### Results for crystals that contain lead: volume per atom and density

We calculated the volume per atom and density of 10 crystals that contain lead with PBEsol, using GPAW. The values are collected below. The mean atomic mass is not a calculated result. It follows from the formula.

| crystal | mean atomic mass (u) | volume per atom (Å³) | density (g/cm³) |
|---|---|---|---|
| WPb3O6 (Fm-3m) | 90 | 15.66 | 9.557 |
| Zr2PbO3 (P-6m2) | 73 | 14.31 | 8.467 |
| Pb6As3P (R-3m) | 150 | 32.05 | 7.767 |
| HfMoPbO6 (F-43m) | 64 | 13.93 | 7.649 |
| TiPbSeO2 (P4/mmm) | 73 | 16.18 | 7.515 |
| Sn5Pb3Te4Se2S2 (P1) | 122 | 28.65 | 7.054 |
| MgSnPbSe3 (P3m1) | 98 | 25.08 | 6.479 |
| Si5GePb2 (Cm) | 78 | 24.43 | 5.331 |
| Si5Ge6Pb (Cm) | 65 | 22.78 | 4.758 |
| Si20Ge2SnPb (P1) | 43 | 21.47 | 3.329 |

At the two ends of the volume per atom range are Pb6As3P, with 32.05 Å³, and HfMoPbO6, with 13.93 Å³. The mean atomic mass mostly follows the volume per atom. A crystal whose volume per atom is larger usually also has a higher mean atomic mass.

The tendency does not hold for Si5Ge6Pb and WPb3O6. With a volume per atom of 22.78 Å³ against 15.66 Å³, Si5Ge6Pb still has a mean atomic mass of 65 u, which is lower than the 90 u of WPb3O6. Likewise, Si20Ge2SnPb has a larger volume per atom than Zr2PbO3 (21.47 Å³ against 14.31 Å³) but a mean atomic mass that is lower (43 u against 73 u). The 4 crystals that contain oxygen have a mean volume per atom of 15.02 Å³, the others one of 25.74 Å³.